### Calculated density of states near the Fermi level, band gap and mean nearest-neighbour distance of films that contain cadmium

This table collects calculated density of states near the Fermi level, band gap and mean nearest-neighbour distance for 8 films that contain cadmium, obtained with PBEsol in the unnamed plane-wave code.

```
crystal	crystal structure	film	DOS within 0.2 eV of the Fermi level (states/eV per atom)	band gap (eV)	mean nearest-neighbour distance (Å)
CdO(001)	rock salt	4.7 Å	0.11	0.00	2.33
CdSe(110)	rock salt	9.9 Å	0.21	0.00	2.73
Cd4TeS3(11-20)	R-3m	5.8 Å	0.42	0.00	2.69
Th2Cd3Hg3(0001)	–	10 Å, Hg at the surface	0.67	0.00	3.02
HfCd(110)	–	9 Å, Cd at the surface	0.79	0.00	2.97
NbCd3(111)	–	12 Å, Cd at the surface	1.05	0.00	2.94
LiHf2Cd(110)	–	9 Å, Li at the surface	1.07	0.00	2.90
ThCd2(11-20)	P6/mmm	7.5 Å	1.10	0.00	3.05
```

Most crystals with a higher density of states near the Fermi level also show a larger mean nearest-neighbour distance. LiHf2Cd(110) has a higher density of states near the Fermi level than Th2Cd3Hg3(0001), 1.07 states/eV per atom against 0.67 states/eV per atom. Its mean nearest-neighbour distance is nevertheless smaller, 2.90 Å against 3.02 Å. ThCd2(11-20) has the largest mean nearest-neighbour distance in the set, 3.05 Å, while CdO(001) has the smallest mean nearest-neighbour distance, 2.33 Å.